## Table of shear modulus and elastic constant C13 for crystals that contain lead

I computed the shear modulus and elastic constant C13 of 18 crystals that contain lead at the PBEsol level with VASP, and the table below summarizes the values.

| crystal | shear modulus (GPa) | C13 (GPa) |
|---|---|---|
| HfTiPb2O6 (P4/mmm) | 95.08 | 108 |
| Ba3ZrPb2O9 (P-3m1) | 76.64 | 88 |
| Sr2HfPbO6 (P4/mmm) | 80.62 | 74 |
| CaPbO3 (R-3) | 45.77 | 72 |
| Ge2PbC3 (P3m1) | 104.23 | 56 |
| CdPb2SeS2 (P-3m1) | 25.04 | 51 |
| PbSnS2 (R-3m) | 33.62 | 47 |
| Sn2Pb3Se3S2 (R3m) | 31.46 | 44 |
| ZnPb2Te2S (P-3m1) | 17.89 | 44 |
| Pb2HN (R-3m) | 28.17 | 40 |
| SnPb4Te3S2 (R-3m) | 28.94 | 40 |
| PbHCl (P4/nmm) | 22.21 | 36 |
| ZnPbAsP (P3m1) | 24.33 | 26 |
| SiPbS4 (I-4) | 9.52 | 18 |
| Pb4TeSe2S (P4/mmm) | 28.80 | 11 |
| SnPb3Te3Se (P4/mmm) | 27.82 | 6 |
| Pb4Te3Se (P4/mmm) | 27.42 | 6 |
| Li2MgPb (P6_3/mmc) | 20.98 | 0 |

- Crystals with a higher shear modulus tend to have a higher elastic constant C13 as well, although the trend is not without exceptions.
- For Pb4TeSe2S and ZnPb2Te2S, the trend is reversed: Pb4TeSe2S has the higher shear modulus of the two (28.80 GPa and 17.89 GPa), but the elastic constant C13 of Pb4TeSe2S (11 GPa) is lower than that of ZnPb2Te2S (44 GPa).
- HfTiPb2O6 has the highest elastic constant C13 in the table, at 108 GPa, while the lowest elastic constant C13, 0 GPa, belongs to Li2MgPb.
- The 4 crystals that contain oxygen have a mean elastic constant C13 of 86 GPa, compared with 30 GPa for the others.